Crystals that contain germanium and their volume per atom, net spin moment per atom and formation energy

The following table gathers calculated volume per atom, net spin moment per atom and formation energy for 7 crystals that contain germanium. The calculations were performed in VASP at the PBE level. Unlike the other columns, the mean atomic mass is fixed by the formula alone and was not calculated.

```
crystal,structure,mean atomic mass (u),volume per atom (Å³),net moment per atom (μB),formation energy (eV/atom)
BaMn9Ge4,I4/mcm,65.88,14.26,0.622,-0.07
Y4Fe9Ge5,R3m,67.85,15.61,0.259,-0.35
Zr2Fe3Ge,P6_3/mmc,70.44,14.83,0.663,-0.46
Y9V8Fe2Ge10,Immm,70.54,18.76,0.014,-0.53
La2Mn3CuGe4,P-4m2,79.67,18.96,0.347,-0.48
MnCd2Ge,P-42m,88.10,19.30,0.397,0.20
LuNiGe,Pnma,102.10,16.89,0.000,-0.81
```

A higher formation energy tends to accompany a larger net spin moment per atom in this table. Compare MnCd2Ge with Zr2Fe3Ge. With 0.20 eV/atom against -0.46 eV/atom, MnCd2Ge has a higher formation energy, yet its net spin moment per atom of 0.397 μB is smaller than the 0.663 μB of Zr2Fe3Ge.